Calculated formation energy and Debye temperature of crystals of space group Cmmm

We collect here the formation energy and Debye temperature of 19 crystals of space group Cmmm. PET-OMAD-S calculations in UPET provide every value.

| crystal | formation energy (eV/atom) | elastic Debye temperature (K) |
|---|---|---|
| HfNb7N8 | −1.279 | 583 |
| Al3Rh2Ir | −1.042 | 454 |
| TiMoS4 | −0.889 | 388 |
| NaBiS2 | −0.771 | 259 |
| Ca4ZnCdN4 | −0.719 | 415 |
| Pt6Si2Ge | −0.629 | 258 |
| WMoSi4 | −0.525 | 622 |
| SrLaCu4Si4 | −0.509 | 421 |
| Hf4TiTaNb2Si8 | −0.469 | 305 |
| Ti4Al3Ga | −0.438 | 491 |
| CaCu2Pt3 | −0.437 | 287 |
| TiNbGe2 | −0.420 | 326 |
| Li7Sn2 | −0.403 | 341 |
| HfV2Si3 | −0.362 | 378 |
| Ti4Al3In | −0.350 | 465 |
| WMoSi2Ge2 | −0.302 | 538 |
| VMo | −0.111 | 371 |
| TiMo3 | −0.059 | 368 |
| AuRh3 | 0.158 | 381 |

HfNb7N8 has the lowest formation energy of the set and AuRh3 the highest, with −1.279 eV/atom and 0.158 eV/atom. In this set, the Debye temperature does not follow the formation energy in any recognizable way. For Ti4Al3Ga the formation energy is −0.438 eV/atom and for CaCu2Pt3 it is −0.437 eV/atom, almost the same, but the Debye temperature reaches 491 K and 287 K respectively.